**Crystals of space group P-43m that contain tellurium: elastic constant C12 and lattice parameter a**

The table below lists the elastic constant C12 and lattice parameter a of 7 crystals of space group P-43m that contain tellurium, all calculated with LDA in VASP 6.6.1.

| crystal | C12 (GPa) | a (Å) |
|---|---|---|
| Na2Ca3Te4 | 18 | 7.036 |
| Na2Mg3Te4 | 24 | 6.618 |
| Na2Cd3Te4 | 27 | 6.616 |
| Na2Zn3Te4 | 31 | 6.346 |
| Mg4Te3Se | 36 | 6.255 |
| Cd4Te3Se | 43 | 6.324 |
| Zn4Te3Se | 47 | 5.901 |

As for the lattice parameter a, the two ends of the range are marked by Na2Ca3Te4 with 7.036 Å and by Zn4Te3Se with 5.901 Å. As a rule, though not without exceptions, the crystals whose lattice parameter a is larger are those whose elastic constant C12 is lower. You can see an exception in Cd4Te3Se and Mg4Te3Se: Cd4Te3Se has the larger lattice parameter a of the two, 6.324 Å compared with 6.255 Å, and still its elastic constant C12 (43 GPa) is higher than that of Mg4Te3Se (36 GPa). Na2Zn3Te4 and Cd4Te3Se have nearly equal lattice parameters a, 6.346 Å and 6.324 Å, yet quite different elastic constants C12, 31 GPa and 43 GPa. If we split the table into the 3 crystals that contain selenium and the remaining ones, the mean lattice parameter a is 6.160 Å for the first group and 6.654 Å for the second.